## Table of density and mean nearest-neighbour distance for crystals of two elements

The density and mean nearest-neighbour distance given here for 17 crystals of two elements are results of PBEsol+U calculations carried out with VASP 6.6.1. Values of the mean atomic mass derive from the formula rather than from the calculations.

| crystal | structure | mean atomic mass (u) | density (g/cm³) | mean nearest-neighbour distance (Å) |
|---|---|---|---|---|
| SrCa | P4/mmm | 64 | 2.3 | 4.014 |
| LaAg | CsCl type | 123 | 7.8 | 3.249 |
| ScAg | CsCl type | 76 | 6.5 | 2.931 |
| PbS | P6_3/mmc | 120 | 6.3 | 2.855 |
| CdTe | zinc blende | 120 | 5.8 | 2.813 |
| MnS | R-3m | 43 | 4.2 | 2.590 |
| HgS | wurtzite | 116 | 7.6 | 2.547 |
| AuCl | wurtzite | 116 | 8.9 | 2.309 |
| MnO | R-3m | 35 | 5.4 | 2.216 |
| ZrO2 | fluorite | 41 | 6.3 | 2.194 |
| HfO2 | fluorite | 70 | 11.1 | 2.174 |
| MgO | rock salt | 20 | 3.6 | 2.105 |
| SnO2 | P4_2/mnm | 50 | 6.8 | 2.067 |
| MgO | wurtzite | 20 | 2.8 | 1.974 |
| TiO2 | I4_1/amd | 27 | 3.8 | 1.950 |
| SnO2 | Fd-3m | 50 | 2.9 | 1.914 |
| TiO2 | Fd-3m | 27 | 1.7 | 1.839 |

A density of 11.1 g/cm³ is calculated for HfO2, the highest value in the table. The lowest, 1.7 g/cm³, belongs to TiO2 (Fd-3m). The mean atomic mass mostly increases along with the density. MnO does not follow this tendency. Compared with SrCa, it has the higher density (5.4 g/cm³ against 2.3 g/cm³), but the lower mean atomic mass (35 u against 64 u). The atoms of SrCa occupy more volume than those of MnO (46.1 Å³ against 10.9 Å³). This is why SrCa is the less dense crystal, even though its atoms are heavier.